Computed density and volume per atom for crystals that contain gold

Below are 7 crystals that contain gold with their density and volume per atom. The values come from calculations with MACE-MPA-0, run in MACE 0.3.16. The mean atomic mass is fixed by the formula. It is not an output of the calculations.

<table>
<tr><th>crystal</th><th>structure</th><th>density (g/cm³)</th><th>mean atomic mass (u)</th><th>volume per atom (Å³)</th></tr>
<tr><td>Au2Sb</td><td>P4/nmm</td><td>13.3</td><td>171.90</td><td>21.475</td></tr>
<tr><td>Zr2CoAuSn2</td><td>R3m</td><td>8.9</td><td>112.63</td><td>21.112</td></tr>
<tr><td>InAu3Sb2</td><td>I4/mmm</td><td>10.9</td><td>158.21</td><td>24.004</td></tr>
<tr><td>InAuSeS</td><td>I2_12_12_1</td><td>6.6</td><td>105.71</td><td>26.480</td></tr>
<tr><td>In2CuAu6Pd</td><td>P3m1</td><td>12.9</td><td>158.14</td><td>20.359</td></tr>
<tr><td>In2Au2SnSb</td><td>Amm2</td><td>9.3</td><td>144.01</td><td>25.840</td></tr>
<tr><td>Au3Pd3Ir4</td><td>Pmmm</td><td>17.9</td><td>167.91</td><td>15.594</td></tr>
</table>

Where the volume per atom is larger, the density is mostly lower. InAu3Sb2 and Zr2CoAuSn2 go against this. The volume per atom of InAu3Sb2 is larger, 24.004 Å³ against 21.112 Å³. Yet its density is higher, 10.9 g/cm³ against 8.9 g/cm³. The mean atomic mass of InAu3Sb2 is 158.21 u. That of Zr2CoAuSn2 is 112.63 u. This difference makes InAu3Sb2 denser, even with its larger volume per atom. Density is mean atomic mass over volume per atom. The table can be split by whether the crystals contain indium. The 4 that do have a mean volume per atom of 24.171 Å³. The others have a mean of 19.394 Å³.

Some of these crystals exist only on paper. Calculations of this kind do not show which ones can be made.